The table lists the band gaps of 8 crystals of space group Pmmn, calculated with LDA in Quantum ESPRESSO 7.5. Before these calculations, the structures were relaxed with r2SCAN. No calculation is needed for the mean atomic mass, which follows from the formula.

| crystal | band gap (eV) | mean atomic mass (u) |
|---|---|---|
| V2O5 | 1.78 | 25.98 |
| Cs3CuGe4 | 0.92 | 94.10 |
| MgCdO2 | 1.02 | 42.18 |
| Cs3AuGe4 | 0.88 | 110.78 |
| MgZnO2 | 2.41 | 30.42 |
| Ta2O5 | 2.28 | 63.13 |
| TiTaC2 | 0.00 | 63.21 |
| Cs3AgGe4 | 0.91 | 99.64 |

At the extremes of band gap stand MgZnO2 with 2.41 eV and TiTaC2 with 0.00 eV. As a tendency, crystals whose band gap is larger have a lower mean atomic mass. An exception is Cs3AgGe4: its band gap is larger than that of TiTaC2 (0.91 eV against 0.00 eV), yet its mean atomic mass is higher (99.64 u against 63.21 u).

Measured band gaps are usually larger than those obtained with LDA.